# Computed values for crystals of the CdI2 type: lattice parameter c and density

The table lists the lattice parameter c and density of 7 crystals of the CdI2 type. The values were calculated with r2SCAN+D4 in VASP 6.6.1.

```
crystal	c (Å)	density (g/cm³)
SiTe2	6.792	5.583
SiSe2	6.204	4.744
MgI2	6.965	4.425
MgBr2	6.333	3.804
MgF2	4.311	2.974
BeCl2	5.761	2.525
MgCl2	5.873	2.377
```

The density of SiTe2 is 5.583 g/cm³. This is the highest value in the table. The density of MgCl2 is the lowest, at 2.377 g/cm³. Most crystals with a higher density also show a larger lattice parameter c. MgF2 and MgCl2 are an exception. MgF2 has the higher density (2.974 g/cm³ against 2.377 g/cm³). Yet its lattice parameter c is smaller, at 4.311 Å against 5.873 Å. Down the group, the density changes direction: MgF2 2.974 g/cm³, MgCl2 2.377 g/cm³, MgBr2 3.804 g/cm³, MgI2 4.425 g/cm³.